MACE-MPA-0 calculations in MACE 0.3.16 supplied the formation energy, elastic constant C13, minimum optical phonon frequency and maximum zone-centre phonon frequency without LO shift of the 9 crystals that contain tin in the following table.

```
crystal,formation energy (eV/atom),C13 (GPa),min. optical phonon at Γ (cm⁻¹),"max. phonon at Γ, no LO shift (cm⁻¹)"
AlNi6Sn2 (P-62m),-0.1890,116,71.8,347.18
SrTi2SnO6 (P4/mmm),-2.8228,115,-173.4,684.36
Hf2NiPtSn2 (R3m),-0.8011,94,82.3,215.07
Ba3TiSn2O9 (P4/mmm),-2.6154,85,-276.7,649.37
NiAuSn (I4/mmm),-0.1153,80,55.9,162.39
Zr3Sn3N8 (R3),-0.4999,69,64.6,612.52
CoCu2Ag3Sn2 (R3m),0.1943,68,23.8,167.68
In2Ag3Sn (P4/mmm),0.0220,50,21.5,102.98
CuAgSnBi (P3m1),0.0517,39,69.2,149.12
```

No crystal in the table exceeds AlNi6Sn2 in elastic constant C13 (116 GPa), and none falls below CuAgSnBi (39 GPa). The formation energy and the elastic constant C13 broadly run against each other: crystals whose formation energy is higher mostly have a lower elastic constant C13. The tendency fails for AlNi6Sn2 relative to Ba3TiSn2O9: the formation energy is higher for AlNi6Sn2 (-0.1890 eV/atom, as against -2.6154 eV/atom), whereas the elastic constant C13 is higher (116 GPa, as against 85 GPa).

Negative values in the list of phonon frequencies stand for imaginary frequencies. A structure showing one or more of these is not stable in the present form.